Crystals of space group P-3m1 that contain carbon: density, lattice parameter a and formation energy

We calculate the density, lattice parameter a and formation energy of 8 crystals of space group P-3m1 that contain carbon with LDA, running GPAW, and collect the results in this table. Unlike the other columns, the mean atomic mass follows from the formula rather than from the calculations.

<table>
<tr><th>crystal</th><th>density (g/cm³)</th><th>mean atomic mass (u)</th><th>a (Å)</th><th>formation energy (eV/atom)</th></tr>
<tr><td>CrMoC2</td><td>7.88</td><td>42.99</td><td>2.78</td><td>−0.0274</td></tr>
<tr><td>VMoC2</td><td>7.47</td><td>42.73</td><td>2.85</td><td>−0.1369</td></tr>
<tr><td>TiMoC2</td><td>6.81</td><td>41.96</td><td>2.99</td><td>−0.2284</td></tr>
<tr><td>TaV5Si2C4</td><td>7.09</td><td>44.99</td><td>2.94</td><td>−0.5899</td></tr>
<tr><td>Ta2Nb4C3</td><td>10.56</td><td>85.51</td><td>3.08</td><td>−0.5899</td></tr>
<tr><td>Ta3C2</td><td>15.22</td><td>113.37</td><td>3.09</td><td>−0.6123</td></tr>
<tr><td>Zr5TaSi2C4</td><td>7.28</td><td>61.77</td><td>3.25</td><td>−0.8912</td></tr>
<tr><td>Hf3CN2</td><td>13.91</td><td>95.92</td><td>3.19</td><td>−1.8070</td></tr>
</table>

- Hf3CN2 shows the lowest formation energy (−1.8070 eV/atom), while CrMoC2 shows the highest (−0.0274 eV/atom).
- The lattice parameter a and the formation energy tend to move in opposite directions: a larger lattice parameter a usually comes with a lower formation energy.
- TiMoC2 breaks the pattern relative to TaV5Si2C4. Its lattice parameter a is larger (2.99 Å against 2.94 Å), while its formation energy is higher (−0.2284 eV/atom against −0.5899 eV/atom).
- The mean formation energy is −0.1309 eV/atom among the 3 crystals that contain molybdenum and −0.8981 eV/atom among the others.

The volumes here come from LDA, which usually makes them slightly smaller than measured. The densities are therefore slightly too high.